## Table of elastic constant C12, elastic constant C44 and Debye temperature for crystals that contain nickel

For 18 crystals that contain nickel, the table gives the elastic constant C12, elastic constant C44 and Debye temperature as we calculate them with HSE06, using the unnamed plane-wave code.

```
crystal                C12 (GPa)  C44 (GPa)  elastic Debye temperature (K)
TiNiGe (half-Heusler)        111        107                         506.42
Sr2NiCuAs2 (P-6m2)            63         36                         303.20
NiPt2Sn (P4/mmm)             164         83                         309.31
Al2NiCu (Heusler)            127        115                         490.65
SrTiNiAs2 (I-4m2)             51         22                         279.13
CrNi4 (I4/m)                 161        142                         483.53
NbAl5Ni4 (P4/mmm)            127        124                         519.77
GaNi4Ge3 (Im-3m)             145         21                         219.76
SrNiF6 (R-3m)                 44         29                         319.36
Nb2Al3Ni (P6_3/mmc)           72        119                         596.95
ZrNiGe (half-Heusler)         93         92                         453.44
NbNi2Rh (P4/mmm)             208        142                         490.13
Zr3Al3NiCu2 (P-62m)           81        111                         462.99
TiNi3 (Cu3Au type)           164        126                         518.09
Ta2Ni (I4/mcm)               213        108                         339.41
NiMo3 (Pm-3n)                152         82                         461.99
Al2NiAg (Heusler)            123         74                         359.27
NiGe2 (fluorite)              99         39                         298.25
```

As a tendency, the table pairs a higher Debye temperature with a higher elastic constant C44. Nb2Al3Ni and CrNi4 go against this tendency: Nb2Al3Ni has the higher Debye temperature (596.95 K against 483.53 K), yet its elastic constant C44 is lower, 119 GPa against 142 GPa. The comparison of NiMo3 with Ta2Ni gives a further exception. Although NiMo3 has the higher Debye temperature, with 461.99 K against 339.41 K, its elastic constant C44 (82 GPa) is lower than the value for Ta2Ni (108 GPa). The Debye temperature ranges from 219.76 K for GaNi4Ge3 to 596.95 K for Nb2Al3Ni. We split the table into the 3 crystals that contain niobium and the others. The mean Debye temperature is 535.62 K for the first group and 386.99 K for the second.